I ran LAK calculations in VASP for 11 crystals of space group Cm that contain arsenic, and the table collects the resulting lattice parameter b and mean nearest-neighbour distance.

```
crystal       b (Å)  mean nearest-neighbour distance (Å)
In2SbAs       4.557                               2.7547
In4SbAs2P     4.429                               2.6778
AlGa4Sb4As    4.364                               2.6303
Ga5Sb4As      4.360                               2.6290
Al4GaSb4As    4.367                               2.6271
Al5Sb4As      4.358                               2.6264
In2AsP        4.302                               2.6191
Al3GaSb3As    4.335                               2.6045
AlGaIn4As6    4.278                               2.5962
AlGaIn4As2P4  4.154                               2.5183
Al4As3P       4.001                               2.4349
```

I see a general tendency for the mean nearest-neighbour distance to be larger when the lattice parameter b is larger. It is a tendency, not a law. Al4GaSb4As and AlGa4Sb4As break the pattern. With 4.367 Å, Al4GaSb4As has the larger lattice parameter b (against 4.364 Å for AlGa4Sb4As), while its mean nearest-neighbour distance of 2.6271 Å is smaller than the 2.6303 Å of AlGa4Sb4As.